# Lattice parameter a and maximum zone-centre phonon frequency without LO shift for a set of crystals of the CsCl type

Below are 10 crystals of the CsCl type. Their lattice parameter a and maximum zone-centre phonon frequency without LO shift were calculated using optB86b-vdW as implemented in VASP.

| crystal | a (Å) | max. phonon at Γ, no LO shift (cm⁻¹) |
|---|---|---|
| LiAu | 3.096 | 340 |
| LiZn | 3.070 | 339 |
| AlIr | 3.006 | 286 |
| AlRu | 2.991 | 316 |
| LiPd | 2.964 | 384 |
| YMg | 3.770 | 227 |
| LiPt | 2.933 | 441 |
| YRh | 3.402 | 147 |
| MnZn | 2.961 | 245 |
| YCu | 3.446 | 145 |

In most cases a crystal with a larger lattice parameter a has a lower maximum zone-centre phonon frequency without LO shift. Not every pair fits. LiAu has a lattice parameter a of 3.096 Å and MnZn one of 2.961 Å, yet the maximum zone-centre phonon frequency without LO shift of LiAu (340 cm⁻¹) is higher than that of MnZn (245 cm⁻¹). Of the crystals listed, 3 contain yttrium. Their mean lattice parameter a is 3.539 Å, compared with 3.003 Å for the rest. The lattice parameter a ranges from 2.933 Å for LiPt to 3.770 Å for YMg.